**Films that contain gallium: electron affinity, minimum direct gap and ionisation energy**

The table lists the electron affinity, minimum direct gap and ionisation energy of 9 films that contain gallium, all calculated with PBEsol in GPAW 26.7.0. All calculations start from structures that PBE had already relaxed.

| crystal | crystal structure | film | electron affinity (eV) | minimum direct gap (eV) | ionisation energy (eV) |
|---|---|---|---|---|---|
| AlGaCu2O4(11-20) | P-3m1 | 7.4 Å | 3.915 | 0.862 | 4.78 |
| GaBSb2(11-20) | R3m | 4.0 Å | 3.945 | 1.094 | 4.92 |
| AlGa4P5(100) | I-4 | 17.4 Å | 3.543 | 1.304 | 4.68 |
| GaAuAsP(11-20) | R3m | 5.8 Å | 4.806 | 0.363 | 5.08 |
| Al4GaAs5(100) | Imm2 | 6.1 Å | 5.043 | 0.595 | 5.34 |
| AlGaInP3(11-20) | P3m1 | 8.0 Å | 4.046 | 1.570 | 5.44 |
| GaIn2SbP2(11-20) | P3m1 | 4.3 Å | 3.602 | 1.756 | 5.21 |
| Ga2O3(100) | C2/m | 6.1 Å | 5.125 | 1.998 | 7.11 |
| GaAlN2(10-10) | R-3m | 3.4 Å | 4.949 | 0.322 | 5.22 |

The ionisation energy ranges from 4.68 eV for AlGa4P5(100) to 7.11 eV for Ga2O3(100). Crystals with a higher ionisation energy tend to have a larger electron affinity as well.

Compare AlGaInP3(11-20) with GaAlN2(10-10): the ionisation energy of AlGaInP3(11-20), 5.44 eV, exceeds that of GaAlN2(10-10), 5.22 eV, yet the electron affinity of AlGaInP3(11-20), 4.046 eV, is smaller than the 4.949 eV of GaAlN2(10-10). We also find the reverse behaviour for GaIn2SbP2(11-20) and GaBSb2(11-20): the ionisation energy of GaIn2SbP2(11-20) (5.21 eV) is higher than that of GaBSb2(11-20) (4.92 eV), but the electron affinity of GaIn2SbP2(11-20) (3.602 eV) is smaller than that of GaBSb2(11-20) (3.945 eV). With almost equal ionisation energy (5.21 eV for GaIn2SbP2(11-20), 5.22 eV for GaAlN2(10-10)), the two crystals still reach quite different values of electron affinity, 3.602 eV and 4.949 eV.